## Crystals that contain gold: formation energy and mean nearest-neighbour distance

I ran 18 crystals that contain gold through Quantum ESPRESSO 7.5 at the PBE level. The table gives their formation energy and mean nearest-neighbour distance. The mean atomic mass column comes straight from the formula, not from the calculations.

```
crystal                formation energy (eV/atom)  mean nearest-neighbour distance (Å)  mean atomic mass (u)
AlAuO2 (R-3m)                               -1.58                                 2.13                    64
LiAuF2 (P4/mmm)                             -1.35                                 2.05                    60
KLi2AuO2 (P1)                               -1.22                                 2.05                    47
AuSn2PO6 (Pmm2)                             -0.94                                 1.98                    56
ScAuGe (half-Heusler)                       -0.71                                 2.72                   105
Zn2InAuSe4 (I-42m)                          -0.49                                 2.53                    95
K3Au3Sb2 (R-3m)                             -0.47                                 3.07                   119
Na3Au3Sb2 (R-3m)                            -0.37                                 2.97                   113
GaAuSe2 (P3m1)                              -0.24                                 2.51                   106
MnAl4Au (I422)                              -0.16                                 2.63                    60
AuPdSn8 (C222)                              -0.15                                 2.84                   125
CuAuSn (I4/mmm)                             -0.10                                 2.71                   126
CuAgAu2Sn2 (Immm)                           -0.08                                 2.77                   134
AuSn4 (Ccce)                                -0.08                                 2.91                   134
Cu2AuAsSe2S2 (Cmm2)                         -0.06                                 2.36                    78
Zn2Au3 (R-3m)                               -0.06                                 2.76                   144
Zn3Cu7Au2 (P321)                            -0.05                                 2.62                    86
Au2Pt (Cmcm)                                 0.04                                 2.86                   196
```

Crystals with a larger mean nearest-neighbour distance mostly have a higher mean atomic mass as well. It's a tendency, not a rule. K3Au3Sb2 and Zn2Au3 go against this. K3Au3Sb2 has the larger mean nearest-neighbour distance of the two (3.07 Å against 2.76 Å), but its mean atomic mass is lower: 119 u against 144 u. A similar mean nearest-neighbour distance doesn't mean a similar mean atomic mass. AuPdSn8 has 2.84 Å and Au2Pt has 2.86 Å, yet their mean atomic masses are 125 u and 196 u. The largest mean nearest-neighbour distance in the table belongs to K3Au3Sb2 (3.07 Å). The smallest belongs to AuSn2PO6 (1.98 Å).